# Calculated distance to the site's neighbours and maximum atomic spin moment for point defects in crystals that contain iron

Here are 14 point defects in crystals that contain iron, each with its distance to the site's neighbours and maximum atomic spin moment. None of these numbers is measured. They come from PBE calculations that I ran in VASP 6.6.1.

```
crystal     crystal structure                                           defect  mean distance to neighbours (Å)  max. spin moment of an atom (μB)
FePt                   P4/mmm  25% Au, +1.6% biaxial strain in the (001) plane                             2.73                             2.987
Fe3Ni3Pt2               P-4m2                                         16.7% Ga                             2.66                             2.925
Fe3Pt              Cu3Au type                                         4.17% Co                             2.61                             2.734
Fe2TeSe                 P-6m2                       As-doped, cell of 32 atoms                             2.59                             2.362
Fe3Re                P6_3/mmc                                         16.7% Ti                             2.56                             0.338
FeCo2Ni                P4/mmm                                         12.5% Zn                             2.53                             2.671
Fe                     I4/mmm                       Co-doped, cell of 32 atoms                             2.48                             1.785
HfFe2             cubic Laves                       Mn-doped, cell of 24 atoms                             2.48                             1.920
Ga2FeNi5N2             I4/mmm                                           10% In                             2.44                             2.147
KFeS2                    C2/c                       Se-doped, cell of 32 atoms                             2.35                             2.773
FeCo3S8                   R-3                       Se-doped, cell of 24 atoms                             2.33                             0.887
CrFeN2                   P3m1                                          12.5% S                             2.28                             1.545
GaFeSb2O6                  R3                       Sn-doped, cell of 30 atoms                             2.11                             3.902
Ba2TaFeO6              P4/mmm                                          16.7% N                             1.76                             2.663
```

There is no obvious pattern connecting the distance to the site's neighbours with the maximum atomic spin moment in this set. With a distance to the site's neighbours of 2.56 Å for Fe3Re with 16.7% Ti and 2.53 Å for FeCo2Ni with 12.5% Zn, the two are nearly alike in that respect. Their maximum atomic spin moments, 0.338 μB and 2.671 μB, are not.